**Computed longitudinal speed of sound, Debye temperature and lattice parameter a of crystals of space group Pm-3**

The following table summarizes calculated longitudinal speed of sound, Debye temperature and lattice parameter a for 10 crystals of space group Pm-3. The calculations employed PET-OMat-S as implemented in UPET.

\begin{tabular}{lrrr}
\hline
crystal & longitudinal speed of sound (km/s) & elastic Debye temperature (K) & a (Å) \\
\hline
Nb6SnPb & 4.113 & 164.14 & 5.36 \\
Ta6GaPb & 3.805 & 197.44 & 5.29 \\
Hf6AlSn & 3.755 & 237.13 & 5.54 \\
Mn6FePd & 5.031 & 390.78 & 4.53 \\
CoRhMo6 & 5.949 & 395.91 & 4.93 \\
Ti6AlNi & 5.957 & 403.74 & 5.02 \\
Nb6CoRh & 5.939 & 413.85 & 5.14 \\
V6PtSi & 6.208 & 466.08 & 4.75 \\
Mn6FeNi & 5.390 & 491.82 & 4.43 \\
Cr6InSi & 6.383 & 495.43 & 4.67 \\
\hline
\end{tabular}

Of all entries, Cr6InSi shows the highest Debye temperature, 495.43 K, whereas the Debye temperature of Nb6SnPb, 164.14 K, is the lowest. With some exceptions, the crystals with a higher longitudinal speed of sound also show a higher Debye temperature. This tendency is not without exceptions. Although Ti6AlNi has the higher longitudinal speed of sound (5.957 km/s against 5.390 km/s for Mn6FeNi), its Debye temperature of 403.74 K is lower than that of Mn6FeNi, 491.82 K.